# Computed band gaps, crystals that contain aluminium

Calculated band gaps for 6 crystals that contain aluminium are tabulated here. Method: LDA, program: Quantum ESPRESSO. Geometries come from an earlier relaxation with PBEsol. Mean atomic mass comes from the formula alone, not from the calculations.

```
crystal     structure  band gap (eV)  mean atomic mass (u)
KAlO2           Fd-3m           2.77                    25
Al2GaInO6          Cm           2.66                    33
ZrAl2PbO6      P4/mmm           1.85                    45
AlGa3AsP3        P3m1           0.93                    50
AlCd3Pt3As       Pmm2           0.00                   128
Ba2AlPd2         Fdd2           0.00                   103
```

In most cases a higher mean atomic mass comes with a smaller band gap.